Crystals that contain oxygen: band gap and volume per atom

Below are 15 crystals that contain oxygen with their band gap and volume per atom. Each value was computed in GPAW at the r2SCAN level.

```
crystal           structure  band gap (eV)  volume per atom (Å³)
SiGeO4                 Pnc2           4.15                 8.435
IrO2               fluorite           0.00                 9.861
LaAlO3     cubic perovskite           4.02                10.923
YNbO4                 P-4m2           2.13                11.409
Ta3WO8                 Cmmm           0.00                11.548
La2TiCoO6             Fm-3m           0.00                12.023
ZrHfO4             P2_12_12           4.98                12.325
VO2F                 P4/mmm           0.00                12.510
LaScO3     cubic perovskite           3.29                13.283
La2HfTiO7              Imma           3.52                13.584
Mg2ZrPbO6             Fm-3m           1.43                13.870
LaScO3                 P3m1           3.97                13.912
MgCd2O3                P3m1           0.27                14.837
Ba2CaWO6               I4/m           3.34                14.925
NaBrO3                P2_13           4.91                14.995
```

Of all entries, NaBrO3 shows the largest volume per atom, 14.995 Å³. At the other end is SiGeO4, with 8.435 Å³. No clear trend links the volume per atom to the band gap here.